## Computed volume per atom, minimum direct gap, formation energy and effective electron mass of crystals that contain oxygen

Using r2SCAN in VASP, we computed the volume per atom, minimum direct gap, formation energy and effective electron mass of 9 crystals that contain oxygen. The table summarizes these results.

```
crystal    structure  volume per atom (Å³)  minimum direct gap (eV)  formation energy (eV/atom)  electron mass (mₑ)
LaSO            Cmce                  19.5                    2.396                       −2.95                0.67
Sr6GeO8        Fm-3m                  16.9                    2.250                       −2.76                0.39
Na3SbO4        P-43n                  14.9                    2.987                       −1.73                0.43
Y2O3          P2_1/m                  13.7                    3.341                       −3.86                0.97
BaZrAl2O6     P2_1/c                  13.7                    4.688                       −3.36                0.96
Sc2AlInO6      P-6m2                  11.8                    3.259                       −3.13                0.60
NaHSO4        P2_1/c                  11.6                    6.545                       −1.66                0.55
TaNO          P2_1/c                  10.7                    2.551                       −2.20                0.88
ZrHfTiO6        P3m1                  10.3                    2.422                       −3.55                2.14
```

- The effective electron mass reaches its maximum of 2.14 mₑ for ZrHfTiO6. Its minimum, 0.39 mₑ, belongs to Sr6GeO8.
- Crystals with a higher formation energy tend to have a smaller effective electron mass. The trend is not strict.
- An exception appears for NaHSO4 and Sr6GeO8. Their formation energies are −1.66 eV/atom and −2.76 eV/atom, so the formation energy of NaHSO4 is higher. Their effective electron masses are 0.55 mₑ and 0.39 mₑ, so the effective electron mass of NaHSO4 is larger.